**Crystals that contain tin: mean nearest-neighbour distance and density of states near the Fermi level**

Here are 8 crystals that contain tin. Their mean nearest-neighbour distance and density of states near the Fermi level were calculated with PBE in GPAW.

\begin{tabular}{lrrr}
\hline
crystal & structure & mean nearest-neighbour distance (Å) & DOS within 0.2 eV of the Fermi level (states/eV per atom) \\
\hline
Ge3Sn & P-4m2 & 2.5663 & 0.1 \\
MgCoSn2H6 & Amm2 & 1.6727 & 0.2 \\
Cu3Sn & P6\_3/mmc & 2.6550 & 0.3 \\
Cu6SnSb & P4/mmm & 2.7485 & 0.3 \\
PdSn4 & Ccce & 2.8273 & 0.3 \\
Y2GaSn2As & Amm2 & 2.9751 & 0.4 \\
CdSnAs2 & R-3m & 2.8564 & 0.6 \\
BaCuSnTe4 & I-4 & 2.8080 & 0.6 \\
\hline
\end{tabular}

A higher density of states near the Fermi level usually goes with a larger mean nearest-neighbour distance. One exception is BaCuSnTe4. Its density of states near the Fermi level is higher than that of Y2GaSn2As (0.6 states/eV per atom vs 0.4 states/eV per atom), but its mean nearest-neighbour distance is smaller (2.8080 Å vs 2.9751 Å).